Point defects in crystals that contain tungsten: outward shift of the neighbours and density of states near the Fermi level

We calculated the outward shift of the neighbours and density of states near the Fermi level for 21 point defects in crystals that contain tungsten using PBEsol in the unnamed code, and the results are gathered in the table.

```
crystal	crystal structure	defect	mean outward shift of neighbours (Å)	DOS within 0.4 eV of the Fermi level (states/eV per atom)
Hf2WMoO10	Cm	O vacancy (site 7 of 8), cell of 27 atoms	0.3	0.11
WMoSi4C6	P3m1	C vacancy (site 2 of 6), cell of 47 atoms	0.2	0.34
NbWSi2C4	P3m1	Si vacancy (site 1 of 2), cell of 31 atoms	0.2	0.41
Hf4WC5	R-3m	Hf vacancy (site 2 of 2), cell of 29 atoms	0.1	0.38
TiWSiGe	Pmm2	Ge-on-W antisite, cell of 32 atoms	0.0	0.47
WN	P6_3/mmc	W vacancy (site 1 of 2), cell of 31 atoms	0.0	0.33
WMo4C5	Amm2	C vacancy (site 1 of 3), cell of 29 atoms	0.0	0.29
TiWO4	Pnc2	Ti-on-W antisite, cell of 24 atoms	0.0	0.49
WMoSi3Ge	Amm2	W-on-Mo antisite, cell of 36 atoms	0.0	0.16
Nb2W2CN3	Pm	N vacancy (site 3 of 3), cell of 23 atoms	0.0	0.31
W3Si5Ge	Fmm2	Si vacancy (next to 1 Ge, 4 Si and 5 W), cell of 26 atoms	0.0	0.33
TaWMo	I4mm	Ta vacancy, cell of 26 atoms	0.0	0.64
Ta8W	I4/mmm	W-on-Ta antisite (14-fold site), cell of 27 atoms	0.0	1.14
W4Mo3	I4/mmm	W vacancy (next to 8 Mo), cell of 34 atoms	0.0	0.55
NbW2CN2	C2	W-on-Nb antisite, cell of 24 atoms	0.0	0.32
WMoN2	Pmm2	N vacancy (next to 2 Mo and 4 W), cell of 31 atoms	0.0	0.47
TiWC2	P-6m2	Ti vacancy, cell of 31 atoms	0.0	0.33
TiTa4Al18W	Cmmm	Al vacancy (next to 8 Al and 4 Ta), cell of 47 atoms	-0.1	0.28
Ti2WMoSi4	Pmm2	Si vacancy (next to 1 Mo, 6 Si, 4 Ti and 1 W), cell of 31 atoms	-0.1	0.54
WSiC2	R3m	C vacancy (3-fold site), cell of 27 atoms	-0.2	0.33
Ti2NbWO8	Cm	O vacancy (site 8 of 8), cell of 35 atoms	-0.7	0.26
```

At 1.14 states/eV per atom, the W-on-Ta antisite in Ta8W tops the table in density of states near the Fermi level, while the O vacancy in Hf2WMoO10 sits at the bottom with 0.11 states/eV per atom. Within this table, the outward shift of the neighbours and the density of states near the Fermi level look unrelated. For the 3 entries that contain tantalum, the density of states near the Fermi level averages 0.69 states/eV per atom. For all other entries the average is 0.36 states/eV per atom.